# Density of states near the Fermi level, change in volume per atom and distance to the site's neighbours of point defects in crystals that contain niobium, calculated values

Calculated values of the density of states near the Fermi level, change in volume per atom and distance to the site's neighbours are reported here for 9 point defects in crystals that contain niobium. All calculations used r2SCAN as implemented in VASP 6.6.1.

| crystal | crystal structure | defect | DOS within 0.4 eV of the Fermi level (states/eV per atom) | change in volume (%) | mean distance to neighbours (Å) |
|---|---|---|---|---|---|
| Nb2CN | R-3m | 25% Ti | 0.332 | -2.77 | 2.1791 |
| NbB2 | P6/mmm | Ti-doped, cell of 24 atoms | 0.307 | -0.89 | 2.4152 |
| TaNb2C3 | P-3m1 | W-doped, cell of 24 atoms | 0.328 | -0.71 | 2.2172 |
| NbN | WC type | 12.5% Zn | 0.396 | -0.54 | 2.2752 |
| TiNbAl6 | P4/mmm | Zn-doped, cell of 32 atoms | 0.334 | 0.03 | 2.8186 |
| ZrHf3Nb4N8 | P-6m2 | O-doped, cell of 32 atoms | 0.349 | 0.19 | 2.2799 |
| Ta3Nb3B4C2 | P-3m1 | O-doped, cell of 36 atoms | 0.252 | 0.50 | 2.4013 |
| NbSi2 | P6_422 | Ge-doped, cell of 27 atoms | 0.302 | 0.63 | 2.8808 |
| TaNb2Ru2W | P4mm | Bi-doped, cell of 24 atoms | 0.799 | 1.37 | 2.8394 |

The highest density of states near the Fermi level in the table belongs to Bi-doped TaNb2Ru2W (0.799 states/eV per atom). The lowest belongs to O-doped Ta3Nb3B4C2 (0.252 states/eV per atom). No clear relation between density of states near the Fermi level and change in volume per atom is evident in this table.